Computed maximum shift of a host atom and outward shift of the neighbours of tungsten vacancies

For 9 tungsten vacancies, the table reports maximum shift of a host atom and outward shift of the neighbours. All entries come from PBE+D3(BJ) calculations run in GPAW.

```
crystal    crystal structure                                                                 defect  max. shift of a host atom (Å)  mean outward shift of neighbours (Å)
W2Mo2TeS7               P3m1                              W vacancy (site 1 of 2), cell of 35 atoms                          0.316                                 0.001
WMoTe2Se2               P3m1                                            W vacancy, cell of 23 atoms                          0.339                                -0.014
WMoTeSe3                P3m1                                            W vacancy, cell of 23 atoms                          0.079                                -0.006
W3MoSe2S6               P3m1                              W vacancy (site 2 of 3), cell of 35 atoms                          0.123                                -0.034
WSe2                P6_3/mmc  W vacancy, +0.8% biaxial strain in the (0001) plane, cell of 23 atoms                          0.065                                -0.023
NbWSe3S                 P3m1                                            W vacancy, cell of 23 atoms                          0.067                                 0.000
W2Se3S                 P-3m1                             W vacancy (next to 6 Se), cell of 35 atoms                          0.083                                -0.073
W3MoS8                  Pmm2                              W vacancy (site 3 of 3), cell of 23 atoms                          0.079                                 0.000
TaW3SeS7                P3m1                              W vacancy (site 2 of 3), cell of 35 atoms                          0.307                                 0.011
```

Sorted by outward shift of the neighbours, the crystals fall in no recognizable order of maximum shift of a host atom. At 0.339 Å, the maximum shift of a host atom of the W vacancy in WMoTe2Se2 is the largest listed. The W vacancy in WSe2 sits at the other end with 0.065 Å. Mean maximum shift of a host atom: 0.245 Å for the 3 crystals that contain tellurium, 0.121 Å for the others.